The table covers 16 crystals that contain tin. Each row gives volume per atom, maximum zone-centre phonon frequency without LO shift and density as calculated with PET-MAD-S 1.6, using UPET.

```
crystal	volume per atom (Å³)	max. phonon at Γ, no LO shift (cm⁻¹)	density (g/cm³)
Ga3Pt2Sn (R3m)	18.70	178.36	10.6
CuAg2Sn (Pmn2_1)	17.25	170.45	9.6
CuAg2Sn (Heusler)	17.50	140.55	9.4
Cu2AgSn (R-3m)	15.79	169.51	9.3
SnPb4Se5 (I4/mmm)	29.17	147.09	7.6
GeSnPb4 (P3m1)	37.26	180.12	7.6
Ge3Sn3N8 (R-3m)	11.53	827.96	7.1
GeSnTe2 (R-3m)	29.49	137.81	6.3
LiMgAgSn (F-43m)	18.60	316.78	5.8
SiSn2C5 (P3m1)	12.25	1087.83	5.5
SnAs2Te2S2 (I-4m2)	25.34	240.36	5.5
SiGe2Sn (I-42d)	24.73	382.09	4.9
Sr3SnO (Pm-3m)	27.38	256.19	4.8
Si5Ge8Sn3 (Pmm2)	23.98	386.84	4.7
Si11Sn5 (Pm)	24.30	474.35	3.9
Si5Sn (P3m1)	22.36	494.75	3.2
```

As a rule, though not a strict one, a crystal with a higher density has a lower maximum zone-centre phonon frequency without LO shift. Ge3Sn3N8 and Sr3SnO go against this: Ge3Sn3N8 has the higher density (7.1 g/cm³ against 4.8 g/cm³), yet its maximum zone-centre phonon frequency without LO shift is higher, 827.96 cm⁻¹ against 256.19 cm⁻¹.

GeSnTe2 has the lowest maximum zone-centre phonon frequency without LO shift, 137.81 cm⁻¹, and SiSn2C5 the highest, 1087.83 cm⁻¹. The crystals that contain silicon (5 of them) have a mean maximum zone-centre phonon frequency without LO shift of 565.17 cm⁻¹, the others one of 251.38 cm⁻¹.